Elastic constant C11, band gap, elastic constant C44 and lattice parameter a of crystals with the wurtzite structure

Below are the elastic constant C11, band gap, elastic constant C44 and lattice parameter a of 10 crystals with the wurtzite structure. The calculations used WC as implemented in SIESTA 5.4.2.

\begin{tabular}{lrrrr}
\hline
crystal & C11 (GPa) & band gap (eV) & C44 (GPa) & a (Å) \\
\hline
ZnSe & 93.37 & 1.4 & 20.24 & 4.02 \\
SiC & 500.51 & 2.2 & 154.02 & 3.09 \\
InSb & 71.84 & 0.0 & 16.22 & 4.62 \\
GaSb & 93.89 & 0.0 & 23.92 & 4.33 \\
InP & 110.72 & 0.6 & 26.08 & 4.18 \\
AlSb & 96.97 & 1.0 & 23.17 & 4.37 \\
HgTe & 59.54 & 0.0 & 10.78 & 4.66 \\
MgS & 80.55 & 3.3 & 17.79 & 4.07 \\
CdS & 91.31 & 1.3 & 15.12 & 4.11 \\
MgTe & 51.88 & 2.5 & 9.86 & 4.58 \\
\hline
\end{tabular}

SiC has the highest elastic constant C11 in the table, 500.51 GPa, and MgTe has the lowest elastic constant C11, 51.88 GPa. The elastic constant C11 and the elastic constant C44 tend to rise together: a higher elastic constant C11 usually comes with a higher elastic constant C44. AlSb and GaSb go against this tendency. AlSb has the higher elastic constant C11 (96.97 GPa against 93.89 GPa), yet its elastic constant C44 is lower: 23.17 GPa against 23.92 GPa. In the series AlSb 96.97 GPa, GaSb 93.89 GPa, InSb 71.84 GPa, one element moves down its group and the elastic constant C11 falls at each step.